Listed below are 8 crystals that contain yttrium with their densities of states near the Fermi level, as obtained from PBEsol calculations in SIESTA. These calculations were performed on structures that had already been relaxed at the PBE level. The mean atomic mass listed in the table follows from the formula of each crystal rather than from the computed results.

| crystal | structure | DOS within 0.2 eV of the Fermi level (states/eV per atom) | mean atomic mass (u) |
|---|---|---|---|
| YTi3N4 | Pm-3m | 0.4 | 36.1 |
| Y3TiN4 | Pm-3m | 0.2 | 46.3 |
| Y2AlSi2 | Immm | 0.5 | 52.2 |
| LaY4Mg5 | P4/mmm | 1.2 | 61.6 |
| YNi | Pnma | 0.8 | 73.8 |
| YCu4Au | F-43m | 0.6 | 90.0 |
| YZn4Au | P6/mmm | 0.4 | 91.2 |
| KYAg8 | C2/m | 0.3 | 99.1 |

Among the listed crystals, the density of states near the Fermi level of LaY4Mg5 is highest and that of Y3TiN4 is lowest, with 1.2 states/eV per atom and 0.2 states/eV per atom respectively. No clear relation between the density of states near the Fermi level and the mean atomic mass is seen in this table.